**Crystals that contain bromine: band gap, Young's modulus and mean nearest-neighbour distance**

We calculated the band gap, Young's modulus and mean nearest-neighbour distance of 15 crystals that contain bromine. The method was PBEsol, and the program was Quantum ESPRESSO.

```
crystal             structure  band gap (eV)  Young's modulus (GPa)  mean nearest-neighbour distance (Å)
Rb3KBr4                 Pm-3m           4.23                   18.6                                3.387
RbK3Br4                 Pm-3m           4.29                   20.2                                3.309
BaBr2                fluorite           4.55                   27.6                                3.296
Rb2BrF                 P4/mmm           4.32                   22.4                                3.215
K4HBr3                  Pm-3m           3.32                   21.8                                3.208
LiPbBr3      cubic perovskite           1.30                   17.9                                3.153
RbAgBr2                P4/mmm           1.00                   23.6                                3.120
CsHgBr3      cubic perovskite           0.00                   26.3                                2.999
KLi3Br4                 Pm-3m           4.12                   33.0                                2.920
PbBrF                  P4/nmm           2.46                   49.9                                2.746
LiBr                NiAs type           4.96                   43.1                                2.703
SrCaBrN                  P2/m           1.92                   83.2                                2.652
Li2Ag2BrCl3               R3m           2.35                   30.9                                2.635
Li4BrCl3                Pm-3m           5.93                   54.2                                2.581
Zn2CdBr4F2             I4/mmm           1.45                   40.7                                2.321
```

Of all crystals listed, SrCaBrN has the highest Young's modulus (83.2 GPa). LiPbBr3 has the lowest Young's modulus (17.9 GPa). In this table, the mean nearest-neighbour distance mostly falls as the Young's modulus rises. A few crystals may depart from this. BaBr2 and LiPbBr3 run against this trend. BaBr2 has the higher Young's modulus (27.6 GPa against 17.9 GPa). Yet its mean nearest-neighbour distance is larger, at 3.296 Å against 3.153 Å. PbBrF and Li2Ag2BrCl3 likewise depart from the tendency. Of the two, PbBrF has the higher Young's modulus (49.9 GPa against 30.9 GPa). Its mean nearest-neighbour distance (2.746 Å) is still larger than that of Li2Ag2BrCl3 (2.635 Å). The mean Young's modulus is 21.2 GPa for the 4 crystals that contain rubidium. It is 39.0 GPa for all other crystals listed. Whether every crystal listed here can be made is not shown by these calculations. Some are known only on paper.